**Point defects in crystals that contain sulfur: defect formation energy and maximum shift of a host atom**

I ran SevenNet-l3i5+D3(BJ) calculations in SevenNet 0.13.0 for 9 point defects in crystals that contain sulfur, and the table collects their defect formation energy and maximum shift of a host atom.

<table>
<tr><th>crystal</th><th>crystal structure</th><th>defect</th><th>defect formation energy (eV)</th><th>max. shift of a host atom (Å)</th></tr>
<tr><td>CeSO</td><td>P3m1</td><td>Ce vacancy (4-fold site), cell of 35 atoms</td><td>8.1</td><td>2.17</td></tr>
<tr><td>Mo2TeS3</td><td>P3m1</td><td>S interstitial, cell of 25 atoms</td><td>0.7</td><td>1.56</td></tr>
<tr><td>Hf2Se3S</td><td>P3m1</td><td>Hf vacancy (next to 3 S and 3 Se), cell of 23 atoms</td><td>6.6</td><td>1.18</td></tr>
<tr><td>SnS2</td><td>P6_3mc</td><td>S vacancy (site 2 of 2), cell of 23 atoms</td><td>1.7</td><td>0.58</td></tr>
<tr><td>TiSnSeS3</td><td>P3m1</td><td>O interstitial, cell of 37 atoms</td><td>-0.9</td><td>0.48</td></tr>
<tr><td>Sr2SnS4</td><td>Ama2</td><td>S vacancy (3-fold site), cell of 27 atoms</td><td>1.7</td><td>0.38</td></tr>
<tr><td>Zn4Hg2SeS5</td><td>R3m</td><td>Zn vacancy (site 1 of 4), cell of 35 atoms</td><td>2.5</td><td>0.33</td></tr>
<tr><td>SnSeS</td><td>P3m1</td><td>Sn-on-Se antisite, cell of 27 atoms</td><td>0.8</td><td>0.20</td></tr>
<tr><td>Mg3Zn4SeS6</td><td>Cm</td><td>Zn vacancy (site 1 of 4), cell of 27 atoms</td><td>4.1</td><td>0.18</td></tr>
</table>

In this set, maximum shift of a host atom and defect formation energy do not seem to be related in any clear way. The highest defect formation energy in the table belongs to the Ce vacancy in CeSO (8.1 eV), the lowest to the O interstitial in TiSnSeS3 (-0.9 eV). The 4 crystals that contain tin have a mean defect formation energy of 0.8 eV. The others average 4.4 eV. I treat the defects as neutral, with energies given for atoms exchanged with the pure elements.